## Computed Fermi velocity and density for crystals of two elements

Using the unnamed code, the Fermi velocity and density were calculated at the r2SCAN+D3(BJ)+SOC level for 7 crystals of two elements, and the values are summarised in the following table.

| crystal | structure | mean Fermi velocity (×10⁵ m/s) | density (g/cm³) |
|---|---|---|---|
| NbMo | Cmmm | 7.91 | 9.552 |
| AlSb | Cmcm | 7.36 | 5.139 |
| TaMo | Cmmm | 6.79 | 13.970 |
| Zr2C | R-3m | 3.96 | 6.304 |
| Hf2C | R-3m | 3.85 | 12.694 |
| InPt3 | Cu3Au type | 3.64 | 18.251 |
| Ta2C | R-3m | 3.52 | 15.048 |

A higher density is, on the whole, accompanied by a lower Fermi velocity. The comparison of NbMo with AlSb runs counter to this trend. Although NbMo has the higher density of the two (9.552 g/cm³ against 5.139 g/cm³), its Fermi velocity is higher (7.91 ×10⁵ m/s against 7.36 ×10⁵ m/s). The highest density in the table is that of InPt3 (18.251 g/cm³), and the lowest is that of AlSb (5.139 g/cm³).